We ran PBEsol calculations in VASP 6.6.1 for 7 crystals that contain bromine, and the table shows the resulting density and volume per atom. Mean atomic masses are taken from the formulas and are not part of the calculated output.

<table>
<tr><th>crystal</th><th>structure</th><th>density (g/cm³)</th><th>mean atomic mass (u)</th><th>volume per atom (Å³)</th></tr>
<tr><td>KAg4Br</td><td>I4/mcm</td><td>4.809</td><td>91.7</td><td>31.68</td></tr>
<tr><td>CsBr</td><td>CsCl type</td><td>4.611</td><td>106.4</td><td>38.32</td></tr>
<tr><td>CrBr2</td><td>C2/m</td><td>4.321</td><td>70.6</td><td>27.13</td></tr>
<tr><td>TiBr3</td><td>P-1</td><td>4.281</td><td>71.9</td><td>27.89</td></tr>
<tr><td>K2LiBr3</td><td>P-3m1</td><td>3.039</td><td>54.1</td><td>29.58</td></tr>
<tr><td>KBr</td><td>P-3m1</td><td>2.803</td><td>59.5</td><td>35.25</td></tr>
<tr><td>KBr</td><td>P1</td><td>2.749</td><td>59.5</td><td>35.94</td></tr>
</table>

For these crystals, mean atomic mass and volume per atom vary largely independently of each other.